### Calculated maximum zone-centre phonon frequency without LO shift, elastic constant C11 and elastic constant C44 for crystals of four elements

For 15 crystals of four elements, the maximum zone-centre phonon frequency without LO shift, elastic constant C11 and elastic constant C44 were calculated with MACE-MPA-0 using MACE 0.3.16. The results are collected in the following table. The column for mean atomic mass requires no calculation, since it is determined by the chemical formula.

| crystal | structure | max. phonon at Γ, no LO shift (cm⁻¹) | C11 (GPa) | C44 (GPa) | mean atomic mass (u) |
|---|---|---|---|---|---|
| Ta3Ru3SiGe2 | P-6 | 379.7 | 319.71 | 94.8 | 113.27 |
| HfTiWC | P-6m2 | 480.8 | 272.16 | 57.1 | 105.55 |
| Ta3Nb4WC4 | P3m1 | 605.9 | 459.42 | 88.6 | 95.53 |
| In2CuSbSe2 | I-4m2 | 188.4 | 76.10 | 25.7 | 95.48 |
| CaLu2ZrCu4 | R-3m | 183.2 | 126.74 | 32.0 | 91.93 |
| InNi2CuSb | P3m1 | 229.2 | 170.78 | 40.5 | 83.50 |
| HfVSiC | R3m | 482.9 | 245.34 | 52.4 | 67.38 |
| ZrHfTaO6 | P3m1 | 548.6 | 387.41 | 161.2 | 60.74 |
| Lu2YAlO6 | R32 | 700.6 | 244.00 | 32.6 | 56.18 |
| Zr2HfNbO8 | I-42m | 656.0 | 385.09 | 22.0 | 48.49 |
| Ca2ScAuO4 | P4/mmm | 587.1 | 233.87 | 6.3 | 48.26 |
| Sr2ZrSnO6 | Fm-3m | 777.0 | 292.07 | 73.3 | 48.12 |
| RbMgScN2 | P-4m2 | 479.8 | 114.49 | 0.7 | 36.55 |
| Mg2Ga3InO8 | R-3m | 631.6 | 259.09 | 62.8 | 35.76 |
| ZrNbSi2O8 | I-4 | 798.1 | 397.12 | 87.5 | 30.69 |

- The data suggest that elastic constant C44 and elastic constant C11 are linked, in the sense that a higher elastic constant C11 is mostly found together with a higher elastic constant C44.
- Against this tendency, HfVSiC has a higher elastic constant C44 than Zr2HfNbO8 (52.4 GPa and 22.0 GPa) but a lower elastic constant C11 (245.34 GPa and 385.09 GPa).
- Among the entries, ZrHfTaO6 has the highest elastic constant C44, at 161.2 GPa, and RbMgScN2 has the lowest elastic constant C44, at 0.7 GPa.
- Separating out the 3 crystals that contain tantalum gives a mean elastic constant C44 of 114.9 GPa for this subset and 41.1 GPa for the others.